## Minimum direct gaps for a set of crystals of space group Fm-3m

Using PBE as implemented in CP2K, the minimum direct gaps of 9 crystals of space group Fm-3m were calculated. The results are shown below. The crystal structures had been relaxed with LDA before these calculations. The mean atomic mass is taken from the formula of each crystal, not from the calculations.

| crystal | minimum direct gap (eV) | mean atomic mass (u) |
|---|---|---|
| Sr2FeI6 | 0.67 | 110.3 |
| LuTaGe2O6 | 1.23 | 59.7 |
| TaInGe2O6 | 1.63 | 53.7 |
| Ba2TaSbO6 | 1.79 | 67.3 |
| ScTaGe2O6 | 1.79 | 46.7 |
| BaSrTi2O6 | 1.91 | 41.7 |
| CsTlF3 | 2.25 | 78.9 |
| BaSrZr2O6 | 3.39 | 50.3 |
| BaSrHf2O6 | 3.86 | 67.8 |

The minimum direct gap does not follow the mean atomic mass in any clear way here. For the 4 crystals in the table that contain barium, the mean minimum direct gap comes to 2.74 eV. The remaining crystals have a mean of 1.51 eV. For BaSrTi2O6 1.91 eV, BaSrZr2O6 3.39 eV, BaSrHf2O6 3.86 eV, where a single element moves down its group, the minimum direct gap rises from each crystal to the next.

The calculations say nothing about whether all of these crystals can be made. A number of them are known only in theory.